# Young's modulus and density for a set of crystals that contain magnesium

This entry records calculated Young's modulus and density for 9 crystals that contain magnesium. All values were obtained with rigid-ion Morse as implemented in LAMMPS 22 Jul 2025.

| crystal | structure | Young's modulus (GPa) | density (g/cm³) |
|---|---|---|---|
| MgCo2O3 | Imm2 | 88.08 | 4.4 |
| MgZn3O4 | P-43m | 99.23 | 5.0 |
| Mg3SiO5 | P4/nmm | 183.34 | 3.1 |
| MgCoO2 | Pmc2_1 | 86.51 | 4.0 |
| MgTi2NiO6 | R3 | 209.73 | 4.4 |
| MgTi2CoO6 | R3 | 195.72 | 4.3 |
| MgZnSi2O6 | C2/c | 144.06 | 3.6 |
| MgZnO2 | Cm | 94.77 | 4.3 |
| MgZn3Si4O12 | C2 | 129.66 | 3.9 |

The density ranges from 3.1 g/cm³ for Mg3SiO5 to 5.0 g/cm³ for MgZn3O4. Comparing the Young's modulus with the density across the table reveals no clear pattern. Taking the 3 crystals that contain silicon as a group gives a mean density of 3.5 g/cm³, compared with 4.4 g/cm³ for the rest of the table.